**Table of distance to the site's neighbours and change in volume per atom for point defects in crystals that contain niobium**

Using SevenNet with SevenNet-l3i5, we calculated the distance to the site's neighbours and change in volume per atom of 20 point defects in crystals that contain niobium. Here are the numbers.

```
crystal     crystal structure                                         defect  mean distance to neighbours (Å)  change in volume (%)
LiNbO2               P6_3/mmc                     As-doped, cell of 32 atoms                           2.5254                 10.51
Hf2TaNbC4                C2/m                                          25% Y                           2.4195                  2.96
TaNbP2                   Imm2                                         25% As                           2.5888                  2.68
Nb3VC2N2                P-6m2                                       8.33% Bi                           2.3308                  2.56
HfNb3O6                   R-3                      Y-doped, cell of 40 atoms                           2.2577                  1.49
Ti3NbO8                  Cmmm                                        12.5% N                           1.9726                  1.38
K3TaNb2O9                  Cm                                        11.1% N                           2.0336                  1.19
Nb2AlMo2C3           P6_3/mmc                                       16.7% Cd                           3.0383                  1.04
TaNbN                    P31m                      C-doped, cell of 27 atoms                           2.1831                  0.48
HfNb5N6                 P-6m2                                        16.7% O                           2.3257                  0.15
Ca2Nb2O7                Fd-3m                     Sn-doped, cell of 44 atoms                           2.0668                  0.13
NbCoPb                   Imm2  25% Fe, +3% biaxial strain in the (110) plane                           2.6175                  0.02
Sr2TiNbO6              P4/mmm                                        8.33% N                           1.9630                 −0.05
HfNb3Mo2N6               P3m1                     Cr-doped, cell of 48 atoms                           2.3196                 −0.16
Ti2NbN3                I4/mmm                      W-doped, cell of 30 atoms                           2.1312                 −0.57
TaNbC2                   R-3m                                          25% N                           2.2753                 −0.78
Ta3NbO10                 Pmm2                     Re-doped, cell of 28 atoms                           2.0574                 −0.99
TaNb5Sb6                   Cm                                       5.56% Si                           2.6067                 −1.21
NbPdSi                   Pnma                                         25% Ni                           2.3801                 −2.61
Ta5NbC3                    Cm                                          20% V                           2.0631                 −2.68
```

The largest change in volume per atom in the table belongs to As-doped LiNbO2 (10.51 %), and the smallest to Ta5NbC3 with 20% V (−2.68 %). In this table there is no clear relation between the change in volume per atom and the distance to the site's neighbours.